This table holds calculated lattice parameters a for 7 crystals of space group Im-3 that contain antimony. The calculations used PBEsol and were run in VASP 6.6.1. Mean atomic masses are taken from the formulas and are not calculated results.

```
crystal    mean atomic mass (u)  a (Å)
CaFe4Sb12                101.45  9.065
CoSb3                    106.05  8.984
BaFe4Sb12                107.17  9.105
CaRu4Sb12                112.09  9.274
RhSb3                    117.05  9.246
LaRu4Sb12                117.90  9.266
EuRu4Sb12                118.67  9.269
```

The lattice parameter a is largest for CaRu4Sb12 (9.274 Å) and smallest for CoSb3 (8.984 Å). The lattice parameter a and the mean atomic mass tend to move together in this set: crystals with a larger lattice parameter a usually have a higher mean atomic mass.

Against this trend, CaRu4Sb12 has a mean atomic mass of 112.09 u, which is lower than the 117.90 u of LaRu4Sb12, although its lattice parameter a of 9.274 Å is larger than the 9.266 Å of LaRu4Sb12. I split the table into the 3 crystals that contain ruthenium and the others. The mean lattice parameter a is 9.270 Å in the first group and 9.100 Å in the second.